The lattice parameter a and density of crystals of space group Pm-3m that contain bismuth

My calculations with PBE in VASP gave the lattice parameter a and density of the 6 crystals of space group Pm-3m that contain bismuth shown in the table. The mean atomic mass follows from the formula of each crystal and was not obtained from the calculations.

| crystal | a (Å) | density (g/cm³) | mean atomic mass (u) |
|---|---|---|---|
| CaCr3Bi | 5.326 | 4.45 | 81.0 |
| Al3BiO | 4.495 | 5.59 | 61.2 |
| Ag3BiAs | 5.349 | 6.59 | 121.5 |
| Bi4Se3 | 6.117 | 7.78 | 153.3 |
| NaHf3NbBi3 | 5.947 | 10.10 | 159.8 |
| Tl3BiO4 | 5.173 | 10.63 | 110.8 |

The lattice parameter a ranges from 4.495 Å for Al3BiO to 6.117 Å for Bi4Se3. There is a rough trend in the table. The crystals with a higher mean atomic mass usually also have a larger lattice parameter a. For NaHf3NbBi3 and Bi4Se3, the relation is reversed. The mean atomic mass of NaHf3NbBi3 is higher (159.8 u against 153.3 u), but its lattice parameter a is smaller (5.947 Å against 6.117 Å).